**Crystals of space group Fm-3m: calculated band gaps**

For 14 crystals of space group Fm-3m, the band gaps were obtained from HSE06 calculations in VASP and are collected in the following table. The structures used here were obtained from a preceding relaxation with r2SCAN. No calculation is involved in the mean atomic mass, which is fixed by the formula of each compound.

\begin{tabular}{lrr}
\hline
crystal & mean atomic mass (u) & band gap (eV) \\
\hline
Tl2SnI6 & 143.21 & 0.589 \\
K2SnI6 & 106.48 & 0.775 \\
Ba2ZnWSe6 & 99.77 & 0.000 \\
Sr2TiSnO6 & 43.78 & 4.813 \\
Rb2NbSbO6 & 48.16 & 3.493 \\
La2ScAlSe6 & 82.36 & 1.253 \\
Ba6BiAsN2 & 113.59 & 0.653 \\
SrMgTi2O6 & 30.37 & 3.443 \\
Ba2LaSbO6 & 63.13 & 5.812 \\
Tl2PtCl6 & 90.73 & 2.742 \\
Sr6BiPN2 & 79.37 & 1.139 \\
Ca2MgWO6 & 38.43 & 4.092 \\
Ba2InBiO6 & 69.45 & 0.842 \\
Rb2TaNbO6 & 54.08 & 2.974 \\
\hline
\end{tabular}

- Of all entries, Ba2LaSbO6 shows the largest band gap (5.812 eV) and Ba2ZnWSe6 the smallest (0.000 eV).
- A higher mean atomic mass is generally accompanied by a smaller band gap, although the trend is not strict.
- A deviation is observed for Ba2LaSbO6 compared with SrMgTi2O6. Its mean atomic mass is higher (63.13 u against 30.37 u), but its band gap (5.812 eV) is larger than that of SrMgTi2O6 (3.443 eV).
- The trend is not followed by Tl2PtCl6 and Ba2InBiO6 either. With 90.73 u, Tl2PtCl6 has the higher mean atomic mass of the two (compared with 69.45 u for Ba2InBiO6), but its band gap of 2.742 eV is larger than that of Ba2InBiO6, 0.842 eV.
- The mean band gap amounts to 3.638 eV for the 7 crystals that contain oxygen and to 1.022 eV for the others.